Crystals that contain nitrogen: band gap and effective electron mass

The band gap and effective electron mass given here for 7 crystals that contain nitrogen are computed values. They come from PBE calculations carried out with GPAW 26.7.0. Before these calculations, all structures had been relaxed with PBEsol. The mean atomic mass in the table comes from the formula alone. No calculation was needed for it.

```
crystal   structure  band gap (eV)  mean atomic mass (u)  electron mass (mₑ)
NaH2N          Fddd            2.0                  9.75                0.44
ScAl2N3       I-4m2            2.4                 23.49                0.47
Si3Ge3N8         Pm            3.4                 29.59                0.38
Sc5GaN6       P-6m2            1.0                 31.55                0.53
Ge3N4         I-43d            2.0                 39.13                0.22
YGaN2         P-4m2            0.4                 46.66                0.22
Cu4BrN        P-43m            0.8                 58.02                0.48
```

Crystals with a larger band gap tend to have a lower mean atomic mass. The trend is not strict. Compare Si3Ge3N8 with NaH2N. The band gap is 3.4 eV for Si3Ge3N8 and 2.0 eV for NaH2N. The mean atomic mass, however, is 29.59 u for Si3Ge3N8 and 9.75 u for NaH2N, so that of Si3Ge3N8 is higher.